Crystals that contain platinum and their shear modulus and density

Below you'll find the shear modulus and density of 10 crystals that contain platinum. Everything was calculated in UPET at the PET-OMat-S level.

| crystal | structure | shear modulus (GPa) | density (g/cm³) |
|---|---|---|---|
| MnNiPdPt | Pmmm | 74 | 12.42 |
| FeCoPtMo | P4/nmm | 90 | 12.53 |
| PtRu3Si3Ge | Pm | 92 | 9.49 |
| AgAu3Pt | P1 | 25 | 17.12 |
| Ni2PdPtSiGe3 | Pm | 53 | 9.31 |
| Pt2SiGe | Pm | 45 | 12.68 |
| NiPt2Ru | P4/mmm | 98 | 15.97 |
| CaLiZr2Pt12 | I4/mmm | 75 | 16.42 |
| Hg3Pt3Sn2 | Pm | 17 | 13.96 |
| Ni3PtAs8 | R-3 | 54 | 8.00 |

If you try to line up density against shear modulus here, no pattern really shows up. PtRu3Si3Ge and Ni2PdPtSiGe3 show that matching density doesn't mean matching shear modulus: 9.49 g/cm³ and 9.31 g/cm³ for density, but 92 GPa and 53 GPa for shear modulus. Keep in mind that some of these crystals exist only on paper, and calculations of this kind can't say whether every one of them can be made.